The following table gives calculated values of the gap between filled and empty levels and maximum atomic spin moment for 9 point defects in crystals that contain silicon. All calculations were carried out with PBE in CP2K. The calculations started from structures that had already been relaxed with PBEsol.

| crystal | crystal structure | defect | gap between filled and empty levels (eV) | max. spin moment of an atom (μB) |
|---|---|---|---|---|
| Si3Ge3N8 | P-6 | N vacancy (next to 3 Ge), cell of 27 atoms | 0.0 | 0.23 |
| Si3N4 | I-43d | N vacancy, cell of 27 atoms | 0.0 | 0.26 |
| Hf2Si3C5 | P3m1 | B-doped, cell of 30 atoms | 0.0 | 0.31 |
| SiO2 | P3_121 | 16.7% Sb | 0.5 | 0.49 |
| Si2Ge3SnN8 | Pm | N vacancy (site 2 of 8), cell of 27 atoms | 0.0 | 0.53 |
| Si5GeN8 | Pm | 6.25% C | 0.8 | 0.76 |
| YScSi2O7 | C2 | 14.3% N | 1.3 | 0.90 |
| SnSiO4 | C222_1 | 12.5% P | 1.0 | 0.93 |
| SiC | Amm2 | V-doped, +3% biaxial strain in the (001) plane, cell of 32 atoms | 0.4 | 1.17 |

The mean gap between filled and empty levels was 0.9 eV for the 3 crystals that contain oxygen and 0.2 eV for the others. The maximum atomic spin moment and the gap between filled and empty levels went largely together: a larger maximum atomic spin moment usually came with a larger gap between filled and empty levels. An exception was found in V-doped SiC and Si5GeN8 with 6.25% C. Although the maximum atomic spin moment was larger for V-doped SiC (1.17 μB) than for Si5GeN8 with 6.25% C (0.76 μB), the gap between filled and empty levels of V-doped SiC was smaller: 0.4 eV against 0.8 eV.